Refractive index, minimum direct gap and minimum optical phonon frequency calculated for crystals of space group Immm

Listed below are 8 crystals of space group Immm together with their refractive index, minimum direct gap and minimum optical phonon frequency. Each value comes from a calculation with PBEsol in the unnamed plane-wave code.

```
crystal    long-wavelength refractive index  minimum direct gap (eV)  min. optical phonon at Γ (cm⁻¹)
SrMg2O3                                1.89                    3.299                              104
Hf3SiO8                                2.17                    2.682                               48
Hf3TiO8                                2.34                    2.652                               52
Zr3SnO8                                2.23                    2.542                               58
Hf3GeO8                                2.20                    2.247                               47
Hf2SiSnO8                              2.13                    2.040                               42
KIn2Cl3                                2.11                    2.034                              −56
SrZn2O3                                2.16                    1.914                               85
```

The refractive index ranges from 1.89 for SrMg2O3 to 2.34 for Hf3TiO8. No consistent pattern links the minimum direct gap to the refractive index here. The 4 crystals that contain hafnium have a mean refractive index of 2.21. For the others, the mean is 2.10.

A negative entry among the phonon frequencies should be read as an imaginary frequency. It indicates that the structure is not stable in this form.